## Calculated values for sheets that contain zinc: mean nearest-neighbour distance and density of states near the Fermi level

The table that follows gives calculated values of mean nearest-neighbour distance and density of states near the Fermi level for 7 sheets that contain zinc. All calculations were run in VASP with PBEsol.

| crystal | mean nearest-neighbour distance (Å) | DOS within 0.2 eV of the Fermi level (states/eV per atom) |
|---|---|---|
| Zn2TeSe | 2.592 | 0.277 |
| ZnSiS3 | 2.298 | 0.220 |
| ZnSiSe3 | 2.452 | 0.242 |
| ZnSiTe3 | 2.693 | 0.360 |
| ZnCuAsBr | 2.404 | 0.242 |
| ZnAl2Se4 | 2.395 | 0.180 |
| ZnAl2O4 | 1.796 | 0.115 |

The density of states near the Fermi level ranges from 0.115 states/eV per atom for ZnAl2O4 to 0.360 states/eV per atom for ZnSiTe3. A larger mean nearest-neighbour distance generally goes along with a higher density of states near the Fermi level in this table. The tendency is not without exceptions. Thus ZnAl2Se4 has a larger mean nearest-neighbour distance than ZnSiS3 (2.395 Å against 2.298 Å), yet its density of states near the Fermi level is lower: 0.180 states/eV per atom compared with 0.220 states/eV per atom.